Calculated band gaps of crystals of space group Cmc2_1 that contain oxygen

The table lists the band gaps of 11 crystals of space group Cmc2_1 that contain oxygen, which I calculated with AM05 in SIESTA. Only the mean atomic mass is not a calculated quantity here, since it follows from the formula.

```json
[
  {"crystal": "Si2N2O", "mean atomic mass (u)": 20.0, "band gap (eV)": 5.30},
  {"crystal": "Li2SiO3", "mean atomic mass (u)": 15.0, "band gap (eV)": 5.13},
  {"crystal": "Na2SiO3", "mean atomic mass (u)": 20.3, "band gap (eV)": 4.00},
  {"crystal": "Na2GeO3", "mean atomic mass (u)": 27.8, "band gap (eV)": 2.96},
  {"crystal": "MgTi2O5", "mean atomic mass (u)": 25.0, "band gap (eV)": 2.81},
  {"crystal": "SiSb2O5", "mean atomic mass (u)": 44.0, "band gap (eV)": 2.39},
  {"crystal": "Ti2N2O", "mean atomic mass (u)": 27.9, "band gap (eV)": 2.11},
  {"crystal": "MgZn2O3", "mean atomic mass (u)": 33.8, "band gap (eV)": 1.74},
  {"crystal": "Na2NiO2", "mean atomic mass (u)": 27.3, "band gap (eV)": 0.60},
  {"crystal": "MgCu2O3", "mean atomic mass (u)": 33.2, "band gap (eV)": 0.00},
  {"crystal": "MgHg2O3", "mean atomic mass (u)": 78.9, "band gap (eV)": 0.00}
]
```

The band gap and the mean atomic mass tend to run against each other: a larger band gap mostly comes with a lower mean atomic mass. Compared with Na2NiO2, SiSb2O5 has a larger band gap (2.39 eV against 0.60 eV) and still a mean atomic mass that is higher (44.0 u against 27.3 u).